In VASP 6.6.1, we ran PBEsol calculations on 14 crystals of space group P-3m1. The table holds the resulting heat capacity at 300 K and longitudinal speed of sound.

| crystal | isobaric heat capacity at 300 K (J/(K·mol of atoms)) | longitudinal speed of sound (km/s) |
|---|---|---|
| CdPb2Se3 | 25.38 | 3.37 |
| BaMg2Sb2 | 24.23 | 4.05 |
| Cs2RbI3 | 27.51 | 2.26 |
| LuMg3Sc2 | 24.64 | 4.66 |
| Sc2GaN3 | 19.58 | 8.40 |
| Pb3Te2S | 25.50 | 3.25 |
| MgPb2Se3 | 25.08 | 3.63 |
| Mg2SnS3 | 23.89 | 5.81 |
| InAg2Au | 26.11 | 3.29 |
| Al3Co2Rh | 22.30 | 7.09 |
| Cs3BrCl2 | 27.27 | 2.67 |
| AlAg | 24.68 | 4.47 |
| Y3InAg2 | 25.48 | 3.90 |
| CaMg2Sb2 | 24.04 | 4.47 |

The heat capacity at 300 K and the longitudinal speed of sound tend to move in opposite directions in this table, although not every pair of crystals follows the pattern. Not every pair fits. Take LuMg3Sc2 (heat capacity at 300 K 24.64 J/(K·mol of atoms), longitudinal speed of sound 4.66 km/s) and CaMg2Sb2 (heat capacity at 300 K 24.04 J/(K·mol of atoms), longitudinal speed of sound 4.47 km/s): LuMg3Sc2 has the higher heat capacity at 300 K, yet its longitudinal speed of sound is higher.